### Density and lattice parameter a of crystals of space group Ia-3

This table covers 8 crystals of space group Ia-3. The columns give density and lattice parameter a, calculated with SevenNet-0 in SevenNet. No calculation is needed for the mean atomic mass. The formula gives it.

| crystal | density (g/cm³) | mean atomic mass (u) | a (Å) |
|---|---|---|---|
| In2O3 | 6.8 | 55.5 | 10.30 |
| Sn | 5.9 | 118.7 | 8.10 |
| Ge | 5.5 | 72.6 | 7.05 |
| Y2O3 | 4.9 | 45.2 | 10.70 |
| Mn2O3 | 4.7 | 31.6 | 9.61 |
| V2O3 | 4.5 | 30.0 | 9.59 |
| Sc2O3 | 3.8 | 27.6 | 9.91 |
| Al2O3 | 3.8 | 20.4 | 8.97 |

The lattice parameter a is largest for Y2O3 (10.70 Å) and smallest for Ge (7.05 Å). No clear link between the lattice parameter a and the mean atomic mass appears here.